# The volume per atom and Poisson's ratio of crystals of three elements from calculations

In this section we compare 6 crystals of three elements. With PET-OMat-S in UPET, we calculate their volume per atom and Poisson's ratio, which the table lists.

| crystal | volume per atom (Å³) | Poisson's ratio |
|---|---|---|
| CdSn3S4 (Pm-3m) | 24.0 | 0.30 |
| MnNiSb6 (C2/m) | 24.7 | 0.21 |
| Ca2AuGe (Amm2) | 25.1 | 0.27 |
| CoRuB (Fmmm) | 10.1 | 0.37 |
| Al3Cu12Sn (P-6m2) | 12.9 | 0.33 |
| TaBiSe4 (Cm) | 29.8 | 0.30 |

CoRuB has the highest Poisson's ratio in the table (0.37), and MnNiSb6 has the lowest Poisson's ratio (0.21). The volume per atom and the Poisson's ratio mostly move in opposite directions: a larger volume per atom usually comes with a lower Poisson's ratio. Compared with MnNiSb6, TaBiSe4 goes against the trend. It has a larger volume per atom, 29.8 Å³ instead of 24.7 Å³, and still its Poisson's ratio of 0.30 is higher than the 0.21 of MnNiSb6.